**Crystals of space group Pm: band gaps**

For 6 crystals of space group Pm, we calculated the band gaps with LDA, running GPAW with local orbitals. Here is what came out. The mean atomic mass is given by the formula of each crystal and is not an output of the calculations.

```
crystal	band gap (eV)	mean atomic mass (u)
Al2InBP4	0.7	37.9
Al2InBAs4	0.5	59.9
AlGa5Sb6	0.2	92.2
AlIn5Sb6	0.0	111.0
AlGa2In3Sb6	0.0	103.5
AlGa3In2Sb6	0.0	99.7
```

Splitting the table, we find a mean band gap of 0.1 eV for the 3 crystals that contain gallium and 0.4 eV for the others. Where the mean atomic mass is higher, the band gap is usually smaller.

With LDA, calculated band gaps tend to come out smaller than measured ones.